Here are 18 films with (10-10) faces. The columns show mean nearest-neighbour distance, electron affinity and minimum direct gap. These are calculated values. The method is r2SCAN, and the program is VASP.

```
crystal             crystal structure    film  mean nearest-neighbour distance (Å)  electron affinity (eV)  minimum direct gap (eV)
LiGaPb2O6(10-10)                P-31m  14.0 Å                                 1.97                   6.066                    0.558
CdSe(10-10)                  wurtzite  15.2 Å                                 2.62                   4.524                    1.440
ZnO(10-10)                   wurtzite   8.5 Å                                 1.90                   4.511                    1.377
GaSb(10-10)                  wurtzite  11.2 Å                                 2.62                   4.034                    0.903
InSb(10-10)                  wurtzite   8.0 Å                                 2.80                   3.850                    1.022
CdPbSe2(10-10)                 P6_3mc  11.0 Å                                 2.71                   3.836                    1.719
GaAs(10-10)                  wurtzite  10.3 Å                                 2.42                   3.774                    1.368
MgZn3Cd2S6(10-10)                P31m  17.6 Å                                 2.36                   3.733                    2.637
CdS(10-10)                   wurtzite   3.6 Å                                 2.46                   3.569                    2.394
Mg3Zn2CdTe6(10-10)               P31m  13.4 Å                                 2.68                   3.394                    2.446
ZnS(10-10)                   wurtzite   9.8 Å                                 2.27                   3.378                    2.835
ZnPbSeS(10-10)                 P6_3mc   6.8 Å                                 2.49                   3.287                    2.473
MgTe(10-10)                  wurtzite  11.9 Å                                 2.74                   2.992                    3.077
Mg4PBr5(10-10)                  P-62m  20.4 Å                                 2.55                   2.939                    2.925
BeS(10-10)                   wurtzite   8.9 Å                                 2.04                   2.604                    4.745
AlN(10-10)                   wurtzite  13.5 Å                                 1.84                   2.586                    3.350
CsCdBr3(10-10)               P6_3/mmc   6.6 Å                                 2.96                   2.160                    3.894
Cs2MgCdBr6(10-10)               P-3m1  19.7 Å                                 2.91                   2.114                    3.994
```

Among these crystals, CsCdBr3(10-10) has the largest mean nearest-neighbour distance. AlN(10-10) has the smallest one. There is no clear trend between the electron affinity and the mean nearest-neighbour distance. High and low values are mixed. CdSe(10-10) and ZnO(10-10) have nearly the same electron affinity: 4.524 eV and 4.511 eV. Their mean nearest-neighbour distance differs clearly: 2.62 Å and 1.90 Å.